# Calculated minimum optical phonon frequency, lattice parameter a and maximum zone-centre phonon frequency without LO shift of crystals of space group P3m1 that contain sulfur

For 7 crystals of space group P3m1 that contain sulfur, the table gives the minimum optical phonon frequency, lattice parameter a and maximum zone-centre phonon frequency without LO shift. These are calculated values, obtained with PBE+D3(BJ) in VASP. The column with the mean atomic mass needs no calculation, since it follows from the formula.

\begin{tabular}{lrrrr}
\hline
crystal & min. optical phonon at Γ (cm⁻¹) & a (Å) & mean atomic mass (u) & max. phonon at Γ, no LO shift (cm⁻¹) \\
\hline
Mg2TeS & 59 & 4.2547 & 52.07 & 354 \\
SnSeS & 143 & 3.7537 & 76.58 & 307 \\
Hf3SeS5 & 21 & 3.6181 & 86.08 & 329 \\
HfTiSe3S & 33 & 3.5773 & 82.56 & 324 \\
Ge2SeS3 & 35 & 3.4517 & 53.40 & 388 \\
Ti2Se3S & 23 & 3.4464 & 60.78 & 357 \\
Mo2Se3S & 31 & 3.2443 & 76.81 & 432 \\
\hline
\end{tabular}

On the whole, a larger lattice parameter a goes with a lower maximum zone-centre phonon frequency without LO shift, but not in every case. The trend does not hold for Mg2TeS and HfTiSe3S. With 4.2547 Å against 3.5773 Å, Mg2TeS has the larger lattice parameter a, and still its maximum zone-centre phonon frequency without LO shift, at 354 cm⁻¹, is higher than that of HfTiSe3S, at 324 cm⁻¹. The lattice parameter a is largest for Mg2TeS, with 4.2547 Å, and smallest for Mo2Se3S, with 3.2443 Å.